# Computed elastic constant C12 and longitudinal speed of sound for a set of crystals that contain cadmium

The following table contains calculated values of elastic constant C12 and longitudinal speed of sound for 13 crystals that contain cadmium. The calculations were carried out in VASP with PBEsol.

| crystal | structure | C12 (GPa) | longitudinal speed of sound (km/s) |
|---|---|---|---|
| CdHg2Te2Se | P3m1 | 34.58 | 2.94 |
| Zn3CdO4 | P-4m2 | 82.65 | 5.38 |
| Mg2ZnCdTe4 | P3m1 | 32.10 | 3.50 |
| ZnCdSe2 | P3m1 | 44.19 | 3.86 |
| Cd3HgTeSe3 | P3m1 | 42.44 | 3.27 |
| MgIn4CdO8 | F-43m | 116.74 | 5.71 |
| Cd3Pd | Cu3Au type | 94.42 | 3.79 |
| NaCdSb | P4/nmm | 9.90 | 2.99 |
| Cd3HgSe3S | R3m | 44.03 | 3.50 |
| Cs2Cd2Br3F3 | R-3m | 28.77 | 3.58 |
| ZnCd2Te2Se | I-4m2 | 26.78 | 3.51 |
| Cd5Te4Se | R3m | 35.63 | 3.30 |
| Cd2GeO4 | I-42d | 76.06 | 4.15 |

In general, the longitudinal speed of sound tends to be higher where the elastic constant C12 is higher. This is a tendency, not a strict rule. The trend does not hold everywhere. Compared with Cs2Cd2Br3F3, Cd3HgTeSe3 has a higher elastic constant C12 (42.44 GPa against 28.77 GPa), but its longitudinal speed of sound is lower (3.27 km/s against 3.58 km/s).

Another exception is seen when CdHg2Te2Se is compared with ZnCd2Te2Se. Although the elastic constant C12 of CdHg2Te2Se is higher (34.58 GPa versus 26.78 GPa), the longitudinal speed of sound of CdHg2Te2Se is lower, with 2.94 km/s against 3.51 km/s. The table can be split into the 3 crystals that contain oxygen and the rest. The mean elastic constant C12 is 91.82 GPa for the first group and 39.28 GPa for the second.